## Sheets that contain tellurium: energy above the bulk and effective hole mass

Calculations with r2SCAN+D3(BJ) in GPAW 26.7.0 give the energy above the bulk and effective hole mass of 9 sheets that contain tellurium, collected in the table below.

```json
[
  {"crystal": "InTeI", "form": "single layer", "energy above the bulk (J/m²)": 0.21, "hole mass (mₑ)": 1.2},
  {"crystal": "WMoTeSe3", "form": "2 layers", "energy above the bulk (J/m²)": 0.46, "hole mass (mₑ)": 1.1},
  {"crystal": "W3MoTeS7", "form": "2 layers", "energy above the bulk (J/m²)": 0.46, "hole mass (mₑ)": 1.3},
  {"crystal": "BiTeI", "form": "4 layers", "energy above the bulk (J/m²)": 0.28, "hole mass (mₑ)": 0.9},
  {"crystal": "BiSb3Te2Se4", "form": "2 layers", "energy above the bulk (J/m²)": 0.32, "hole mass (mₑ)": 0.9},
  {"crystal": "BiSbTe2Se", "form": "2 layers", "energy above the bulk (J/m²)": 0.31, "hole mass (mₑ)": 0.4},
  {"crystal": "Bi3SbTe6", "form": "2 layers", "energy above the bulk (J/m²)": 0.32, "hole mass (mₑ)": 6.3},
  {"crystal": "GaIn3Te4", "form": "3 layers", "energy above the bulk (J/m²)": 0.25, "hole mass (mₑ)": 1.2},
  {"crystal": "WTeSe", "form": "3 layers", "energy above the bulk (J/m²)": 0.49, "hole mass (mₑ)": 0.7}
]
```

WTeSe tops the list for energy above the bulk with 0.49 J/m², while InTeI comes last with 0.21 J/m². In this table, energy above the bulk and effective hole mass show no clear relation to each other. Among the 3 crystals that contain tungsten, the mean energy above the bulk is 0.47 J/m². For all the others it is 0.28 J/m².